# The ionisation energy, minimum direct gap and electron affinity of single layers

For 17 single layers we have calculated the ionisation energy, minimum direct gap and electron affinity with HSEsol, using VASP 6.6.1, and the results are collected in the following table. Before these calculations were made, the crystal structures had been relaxed with a different method, PBEsol.

| crystal | ionisation energy (eV) | minimum direct gap (eV) | electron affinity (eV) |
|---|---|---|---|
| Sn4TeSe3 | 4.3 | 0.92 | 3.36 |
| In2SbAsTe3Se3 | 5.8 | 1.25 | 4.96 |
| BP | 5.4 | 1.34 | 4.09 |
| TiSe2 | 6.7 | 1.58 | 5.41 |
| ZrSe2 | 6.1 | 1.82 | 5.03 |
| ZrS3 | 6.6 | 1.97 | 4.65 |
| WMoSe4 | 5.7 | 2.05 | 3.62 |
| HfSe2 | 6.0 | 2.18 | 4.89 |
| SnPHSe3 | 5.8 | 2.23 | 3.76 |
| InTe | 6.0 | 2.40 | 3.61 |
| Pt3SnS8 | 6.9 | 2.60 | 4.61 |
| PtSnS4 | 6.8 | 2.66 | 4.62 |
| PtS2 | 7.0 | 2.83 | 4.40 |
| GeS2 | 6.4 | 2.84 | 3.75 |
| AgBiCl4 | 7.3 | 2.89 | 4.39 |
| Ga2SeS | 6.6 | 3.18 | 3.52 |
| MgAl2H8 | 8.7 | 5.92 | 2.89 |

On the whole, crystals with a higher ionisation energy also tend to have a larger minimum direct gap, although the trend is not without exceptions. TiSe2 is one case that doesn't fit. Its ionisation energy of 6.7 eV is higher than the 6.0 eV of InTe. Its minimum direct gap of 1.58 eV is smaller than the 2.40 eV of InTe. Among the crystals, 3 contain tellurium. Their minimum direct gap averages 1.52 eV, and that of the others averages 2.58 eV.